The following table gives the lattice thermal conductivity at 300 K and formation energy for 13 crystals that contain gallium. The values are results of PBEsol calculations run in VASP.

| crystal | structure | lattice thermal conductivity at 300 K (W/(m K)) | formation energy (eV/atom) |
|---|---|---|---|
| ScAl2GaN4 | R3m | 11 | −1.2075 |
| AlGa2Sb3 | Imm2 | 31 | −0.1132 |
| Ga2InN3 | P3m1 | 70 | −0.3521 |
| Mg2GaIn3O8 | R-3m | 16 | −2.0196 |
| Al3Ga3Sb5As | P3m1 | 19 | −0.1320 |
| AlGa3Sb4 | P3m1 | 23 | −0.1047 |
| Ga2CdS4 | I-4 | 7 | −0.7015 |
| Ga2BiAs | P-4m2 | 10 | −0.0696 |
| ZnGaCuSe3 | Cm | 9 | −0.5153 |
| ScAl2GaN4 | R-3m | 11 | −1.2142 |
| ScGaN2 | R3m | 53 | −1.0915 |
| Al2GaAs3 | Imm2 | 38 | −0.3907 |
| Ga3Sb2P | Imm2 | 18 | −0.1803 |

The lattice thermal conductivity at 300 K ranges from 7 W/(m K) for Ga2CdS4 to 70 W/(m K) for Ga2InN3. No clear relation between formation energy and lattice thermal conductivity at 300 K can be seen in this table. Averaged over the 4 crystals that contain nitrogen, the lattice thermal conductivity at 300 K is 36 W/(m K). The average for the other crystals is 19 W/(m K).